## Table of elastic constant C11 and transverse speed of sound for crystals of two elements

This table covers 7 crystals of two elements. For each crystal it gives elastic constant C11 and transverse speed of sound, as calculated with PBEsol in the unnamed code.

```
crystal  structure  C11 (GPa)  transverse speed of sound (km/s)
W2N          P-31m      525.8                               2.8
Ta3Mo2        R-3m      347.9                               2.4
IrP3          Im-3      347.2                               4.0
AlPd          R-3m      223.1                               2.8
SiSn4         R-3m       81.1                               2.1
Bi4Se3        R-3m       79.3                               1.6
LiMg     CsCl type       36.5                               3.6
```

At 525.8 GPa, W2N has the highest elastic constant C11 in the table. At the other end stands LiMg, with 36.5 GPa. No clear link between the transverse speed of sound and the elastic constant C11 appears in these data.